The table lists electron affinity, ionisation energy and band gap for 6 films that contain antimony. All values were calculated with RPBE in VASP. The crystal structures were relaxed beforehand with PBE.

\begin{tabular}{lrrrrr}
\hline
crystal & crystal structure & film & electron affinity (eV) & ionisation energy (eV) & band gap (eV) \\
\hline
AlIn2SbAs2(100) & Imm2 & 4.4 Å & 3.7 & 5.026 & 1.351 \\
GaAlSb2(11-20) & R3m & 4.4 Å & 3.7 & 4.905 & 1.219 \\
Ga2SbAs(11-20) & R3m & 8.5 Å & 3.8 & 4.654 & 0.820 \\
Ge2BiSbTe5(010) & Cm & 12.3 Å & 3.9 & 4.578 & 0.706 \\
In3SbAs2(110) & – & 13 Å, Sb at the surface & 4.1 & 4.446 & 0.334 \\
GaInSbAs(11-20) & R3m & 6.6 Å & 4.4 & 4.691 & 0.255 \\
\hline
\end{tabular}

Split the table into the 3 crystals that contain indium and the rest. The mean electron affinity is 4.1 eV in the first group and 3.8 eV in the second. Crystals with a larger band gap mostly have a smaller electron affinity.